Exercise: comparing density and mean nearest-neighbour distance across crystals of space group Cm that contain sulfur

The values in the table are not measured but calculated: density and mean nearest-neighbour distance for 7 crystals of space group Cm that contain sulfur, obtained with MACE-MPA-0 in MACE 0.3.16.

| crystal | density (g/cm³) | mean nearest-neighbour distance (Å) |
|---|---|---|
| Sn2Sb2Te3S2 | 5.29 | 2.8003 |
| Hg2SeS | 7.32 | 2.6323 |
| Cd6TeSe2S3 | 5.01 | 2.6320 |
| Cd3Se2S | 5.05 | 2.6320 |
| Cd2SeS | 4.94 | 2.6078 |
| Zn2SeS | 4.56 | 2.3987 |
| ZrSi2SnSO7 | 4.32 | 1.7497 |

Of the crystals in the table, Sn2Sb2Te3S2 has the largest mean nearest-neighbour distance, 2.8003 Å, and ZrSi2SnSO7 the smallest, 1.7497 Å. If we order the crystals by density, the mean nearest-neighbour distance mostly increases along the list as well. Check Hg2SeS and Sn2Sb2Te3S2 for yourself. Hg2SeS has the higher density (7.32 g/cm³, against 5.29 g/cm³ for Sn2Sb2Te3S2), yet its mean nearest-neighbour distance (2.6323 Å) is smaller than that of Sn2Sb2Te3S2 (2.8003 Å). Consider Zn2SeS 2.3987 Å, Cd2SeS 2.6078 Å, Hg2SeS 2.6323 Å. Here a single element moves down its group, and the mean nearest-neighbour distance grows at each step.